For this exercise we computed the density of states near the Fermi level, Fermi velocity, net spin moment per atom and degree of spin polarisation near the Fermi level of 17 crystals that contain iron with PBE, using FLEUR, and collected the results in the following table. All calculations start from structures that were relaxed with PBEsol in a previous step.

\begin{tabular}{lrrrr}
\hline
crystal & DOS within 0.2 eV of the Fermi level (states/eV per atom) & mean Fermi velocity (×10⁵ m/s) & net moment per atom (μB) & degree of spin polarisation (\%) \\
\hline
FeCo2 (P-3m1) & 1.024 & 3.0 & 1.9 & 49.2 \\
MnFeNiPd (P4mm) & 0.680 & 3.7 & 1.9 & 48.6 \\
Fe2SO (R-3m) & 1.041 & 2.2 & 1.6 & 39.8 \\
Fe2NiPt (P4/mmm) & 0.645 & 4.2 & 1.6 & 27.4 \\
FePd (C2/m) & 0.657 & 3.8 & 1.6 & 59.7 \\
FeCoNi (P3m1) & 1.233 & 2.5 & 1.6 & 62.6 \\
FeTe (rock salt) & 2.165 & 2.2 & 1.3 & 76.1 \\
FeNi3 (Cmmm) & 1.020 & 2.8 & 1.1 & 68.5 \\
FeNi2Pt (Pmmm) & 1.034 & 2.8 & 1.1 & 56.1 \\
FeCoPdRu (Pmmm) & 1.247 & 3.0 & 1.0 & 11.9 \\
FeNi2Au (R-3m) & 0.896 & 3.7 & 1.0 & 63.6 \\
FePd2Pt (Pmmm) & 0.925 & 3.3 & 1.0 & 31.4 \\
FePd3 (P4/mmm) & 0.753 & 4.7 & 1.0 & 40.2 \\
AlFePdRh (Pmmm) & 0.790 & 3.0 & 0.8 & 54.9 \\
CrFeSb2 (P-3m1) & 0.770 & 3.2 & 0.6 & 53.2 \\
FeSi (rock salt) & 1.414 & 2.6 & 0.6 & 62.6 \\
FeNiB2 (Amm2) & 0.423 & 3.2 & 0.3 & 9.1 \\
\hline
\end{tabular}

- Crystals with a higher Fermi velocity tend to have a lower density of states near the Fermi level.
- Not every pair follows the trend. Compare FePd3 and FeNiB2: the Fermi velocity is 4.7 ×10⁵ m/s for FePd3 and 3.2 ×10⁵ m/s for FeNiB2, while the density of states near the Fermi level is 0.753 states/eV per atom and 0.423 states/eV per atom, so here the density of states near the Fermi level is higher for the crystal whose Fermi velocity is higher.
- As for the density of states near the Fermi level, the two ends of the range are marked by FeTe with 2.165 states/eV per atom and by FeNiB2 with 0.423 states/eV per atom.

The calculations cannot tell us whether each of these crystals can be made, and a few of them exist only on paper.